### Computed band gap, volume per atom and density of crystals of space group I4/m that contain tantalum

Using SIESTA with PBEsol, we calculated the band gap, volume per atom and density of 6 crystals of space group I4/m that contain tantalum, and the results are collected in the table.

```
crystal	band gap (eV)	volume per atom (Å³)	density (g/cm³)
Ca2TaBiO6	2.5	14.0	6.69
Ba2TaBiO6	2.7	15.7	8.06
Sr2TaBiO6	2.7	14.7	7.45
TaPb2BiO6	1.4	15.0	9.97
ZrTa4	0.0	18.5	14.61
Ta4Nb	0.0	17.7	15.34
```

In general, a higher density goes with a smaller band gap in this table. For Ba2TaBiO6 (density 8.06 g/cm³, band gap 2.7 eV) and Ca2TaBiO6 (density 6.69 g/cm³, band gap 2.5 eV), the tendency fails: the higher density belongs to Ba2TaBiO6, yet its band gap is larger.